This memo covers 13 films that contain gallium. Their electron affinity and band gap come from PBEsol calculations run in CP2K and are given in the table that follows. Before these calculations, all structures had been relaxed with r2SCAN.

| crystal | crystal structure | film | electron affinity (eV) | band gap (eV) |
|---|---|---|---|---|
| LiGaPb2O6(10-10) | P-31m | 9.3 Å | 5.70 | 0.4 |
| AlGa4Sb2As3(11-20) | R3m | 6.2 Å | 4.67 | 0.2 |
| AlGaAsN(11-20) | R3m | 7.1 Å | 4.59 | 0.4 |
| Al4GaSb2As3(11-20) | R3m | 8.3 Å | 4.18 | 0.8 |
| Al3Ga2Sb4P(11-20) | R3m | 8.5 Å | 4.17 | 0.7 |
| GaInAs2(11-20) | P3m1 | 10.4 Å | 4.13 | 0.9 |
| AlGa2In2P5(010) | Cm | 7.9 Å | 4.12 | 1.3 |
| AlGa2InP4(010) | Cm | 7.8 Å | 3.97 | 1.7 |
| Ga5As3P2(100) | Imm2 | 7.9 Å | 3.94 | 1.1 |
| Ga4CdBi4S(010) | R3m | 8.9 Å | 3.83 | 0.5 |
| Ga2SbAs(11-20) | P3m1 | 4.2 Å | 3.83 | 1.5 |
| Ga2BAs3(11-20) | P3m1 | 3.9 Å | 3.82 | 1.6 |
| Ga2In3As3P2(11-20) | R3m | 4.1 Å | 3.59 | 1.7 |

Of the crystals listed, LiGaPb2O6(10-10) has the largest electron affinity (5.70 eV) and Ga2In3As3P2(11-20) has the smallest electron affinity (3.59 eV). In most rows, a larger electron affinity is paired with a smaller band gap. Treat this as a tendency, not a rule. AlGa2In2P5(010) and Ga4CdBi4S(010) go against this tendency. The electron affinity of AlGa2In2P5(010) (4.12 eV) is larger than that of Ga4CdBi4S(010) (3.83 eV), yet its band gap (1.3 eV) is larger than the band gap of Ga4CdBi4S(010) (0.5 eV). Ga4CdBi4S(010) and Ga2BAs3(11-20) are close in electron affinity, at 3.83 eV and 3.82 eV, while their band gap differs noticeably: 0.5 eV for Ga4CdBi4S(010), 1.6 eV for Ga2BAs3(11-20).